Crystals with the hcp structure compared by Debye temperature, lattice parameter c, c-axis thermal expansion coefficient at 300 K and volume per atom

Using UPET, the Debye temperature, lattice parameter c, c-axis thermal expansion coefficient at 300 K and volume per atom of 12 crystals with the hcp structure were calculated with PET-OMAD-S. The results are set out in the table below.

<table>
<tr><th>crystal</th><th>elastic Debye temperature (K)</th><th>c (Å)</th><th>c-axis thermal expansion coefficient at 300 K (×10⁻⁶/K)</th><th>volume per atom (Å³)</th></tr>
<tr><td>Be</td><td>1370</td><td>3.5511</td><td>10.62</td><td>7.8</td></tr>
<tr><td>Ru</td><td>544</td><td>4.2442</td><td>9.45</td><td>13.3</td></tr>
<tr><td>Os</td><td>445</td><td>4.3062</td><td>5.89</td><td>13.9</td></tr>
<tr><td>Tc</td><td>414</td><td>4.3606</td><td>7.04</td><td>14.0</td></tr>
<tr><td>Ir</td><td>386</td><td>4.4173</td><td>7.22</td><td>14.0</td></tr>
<tr><td>Re</td><td>339</td><td>4.4420</td><td>11.79</td><td>14.6</td></tr>
<tr><td>Ag</td><td>255</td><td>4.7196</td><td>−47.06</td><td>16.6</td></tr>
<tr><td>Mg</td><td>388</td><td>5.1524</td><td>25.81</td><td>22.4</td></tr>
<tr><td>Lu</td><td>175</td><td>5.4471</td><td>13.14</td><td>27.0</td></tr>
<tr><td>Pb</td><td>88</td><td>5.7386</td><td>32.56</td><td>30.0</td></tr>
<tr><td>Na</td><td>163</td><td>6.0630</td><td>49.74</td><td>36.4</td></tr>
<tr><td>Sr</td><td>132</td><td>6.8535</td><td>20.95</td><td>52.1</td></tr>
</table>

The largest volume per atom in the table belongs to Sr, at 52.1 Å³, and the smallest to Be, at 7.8 Å³. Crystals with a larger lattice parameter c mostly have a larger volume per atom as well.